Given below are volume per atom and density of 21 crystals that contain gallium, as calculated with PBE using VASP 6.6.1.

```
crystal              volume per atom (Å³)  density (g/cm³)
LiGaI2 (P4mm)                        42.9              3.2
GaBiSe4 (P4mm)                       41.1              4.0
Ga2S5 (P-3m1)                        33.3              2.1
Sc2GaP3 (P6/mmm)                     28.6              2.4
Ga2SbAs (P-4m2)                      26.9              5.2
GaAs2 (P-3m1)                        24.7              4.9
GaSe2 (cubic Laves)                  23.9              5.3
AlGa2As3 (P6_3mc)                    23.6              4.6
GaBSb2 (Pmn2_1)                      23.6              5.7
Ga2SiS (R3m)                         22.5              3.7
Ga3InP4 (I-42m)                      22.1              4.2
AlGa2P3 (I-4m2)                      20.9              3.4
Ga2BAs3 (Cc)                         20.0              5.2
Ga2GeO3 (P4/mmm)                     18.0              4.0
Ta2Ga (I4/mmm)                       17.3             13.8
Ga2Cu (P4/mmm)                       16.0              7.0
Ga2F (R-3m)                          15.6              5.6
GaIr5 (P-3m1)                        14.5             19.7
Ga4PN3 (P-4m2)                       13.7              5.3
GaNi (CsCl type)                     12.4              8.6
GaN (Fd-3m)                          11.9              5.8
```

A higher density mostly goes with a smaller volume per atom here. Compare Ga2SbAs (density 5.2 g/cm³, volume per atom 26.9 Å³) with AlGa2P3 (density 3.4 g/cm³, volume per atom 20.9 Å³). Ga2SbAs has the higher density, yet the larger volume per atom.

Ga2SbAs has the larger volume per atom but is still denser than AlGa2P3. Its atoms are heavier on average (84 u against 43 u), and density is mean atomic mass over volume per atom. That explains the difference. One more exception concerns GaSe2 and Ga2GeO3. The density is higher for GaSe2 (5.3 g/cm³) than for Ga2GeO3 (4.0 g/cm³), while the volume per atom of GaSe2 (23.9 Å³) is larger than that of Ga2GeO3 (18.0 Å³). Although more volume per atom is taken up in GaSe2 than in Ga2GeO3, GaSe2 is the denser. The reason is the mean atomic mass: 76 u against 43 u. Density being mass over volume per atom, the heavier atoms outweigh the extra volume. Of all entries, LiGaI2 has the largest volume per atom (42.9 Å³) and GaN the smallest (11.9 Å³).